Crystals of space group Imma: band gap, mean nearest-neighbour distance and density

We calculated the band gap, mean nearest-neighbour distance and density of 9 crystals of space group Imma. The method was GFN1-xTB. The calculations ran in tblite. The mean atomic mass was not calculated. It is taken from the formula.

```
crystal  band gap (eV)  mean atomic mass (u)  mean nearest-neighbour distance (Å)  density (g/cm³)
Ag2IBr           1.567                 105.6                               2.9730             6.49
Ag2BrCl          1.639                  82.8                               2.8281             5.86
WS3              0.000                  70.0                               2.3271             5.99
Ge4C             0.000                  60.5                               2.3012             5.16
Si2PbN4          0.580                  45.6                               1.8843             7.13
HfSi2N4          0.808                  41.5                               1.8682             6.95
Si2SnN4          1.240                  33.0                               1.8458             5.67
ZrSi2N4          0.640                  29.1                               1.8769             4.78
Si2GeN4          1.290                  26.4                               1.8508             4.65
```

The mean nearest-neighbour distance and the mean atomic mass tend to rise together. There may be exceptions. The tendency does not hold for ZrSi2N4 and HfSi2N4. The mean nearest-neighbour distance of ZrSi2N4 is 1.8769 Å, that of HfSi2N4 is 1.8682 Å. The mean atomic mass of ZrSi2N4 is 29.1 u, that of HfSi2N4 is 41.5 u, so it is lower for ZrSi2N4. No crystal in the table has a mean nearest-neighbour distance above that of Ag2IBr, which is 2.9730 Å. No crystal has one below that of Si2SnN4, which is 1.8458 Å.